I've put the defect formation energy, outward shift of the neighbours and maximum shift of a host atom of 8 point defects in crystals that contain germanium into the table below. The figures come from PBEsol calculations run in the unnamed code.

```json
[
  {"crystal": "Si5GeN8", "crystal structure": "R-3m", "defect": "Si vacancy (6-fold site), cell of 27 atoms", "defect formation energy (eV)": 9.4, "mean outward shift of neighbours (Å)": 0.15, "max. shift of a host atom (Å)": 0.26},
  {"crystal": "SiGe3O8", "crystal structure": "C2/m", "defect": "Si vacancy, cell of 47 atoms", "defect formation energy (eV)": 14.9, "mean outward shift of neighbours (Å)": 0.12, "max. shift of a host atom (Å)": 0.16},
  {"crystal": "Zr2TaGe2", "crystal structure": "P4/mbm", "defect": "Ge-on-Zr antisite, cell of 40 atoms", "defect formation energy (eV)": 3.8, "mean outward shift of neighbours (Å)": 0.03, "max. shift of a host atom (Å)": 0.09},
  {"crystal": "Co2SiGe", "crystal structure": "P2_1", "defect": "Co-on-Si antisite (next to 7 Co, 3 Ge and 3 Si), cell of 32 atoms", "defect formation energy (eV)": 2.1, "mean outward shift of neighbours (Å)": 0.00, "max. shift of a host atom (Å)": 0.16},
  {"crystal": "Ni6Pt2Si3Ge", "crystal structure": "Pm", "defect": "Si vacancy (site 2 of 3), cell of 23 atoms", "defect formation energy (eV)": 2.4, "mean outward shift of neighbours (Å)": -0.02, "max. shift of a host atom (Å)": 0.18},
  {"crystal": "Cu3Ge", "crystal structure": "P6_3/mmc", "defect": "Ge vacancy, cell of 23 atoms", "defect formation energy (eV)": 1.2, "mean outward shift of neighbours (Å)": -0.03, "max. shift of a host atom (Å)": 0.07},
  {"crystal": "Ti3Co3SiGe2", "crystal structure": "P-6", "defect": "Ge vacancy (next to 6 Co and 3 Ti), cell of 26 atoms", "defect formation energy (eV)": 2.8, "mean outward shift of neighbours (Å)": -0.21, "max. shift of a host atom (Å)": 0.52},
  {"crystal": "Ge11Pb", "crystal structure": "P3m1", "defect": "Ge vacancy (site 3 of 11), cell of 47 atoms", "defect formation energy (eV)": -0.1, "mean outward shift of neighbours (Å)": -0.61, "max. shift of a host atom (Å)": 2.33}
]
```

Of all the crystals here, the Si vacancy in SiGe3O8 has the highest defect formation energy (14.9 eV) and the Ge vacancy in Ge11Pb the lowest (-0.1 eV). If you compare two crystals, the one with the larger outward shift of the neighbours usually has the higher defect formation energy as well. The trend breaks down for the Co-on-Si antisite in Co2SiGe and the Ge vacancy in Ti3Co3SiGe2. Although the Co-on-Si antisite in Co2SiGe has the larger outward shift of the neighbours of the two (0.00 Å and -0.21 Å), its defect formation energy is lower than that of the Ge vacancy in Ti3Co3SiGe2 (2.1 eV and 2.8 eV). The mean defect formation energy is 6.3 eV for the 5 crystals that contain silicon and 1.6 eV for all the others. Each defect is neutral, and its energy is taken relative to the pure elements for the atoms exchanged.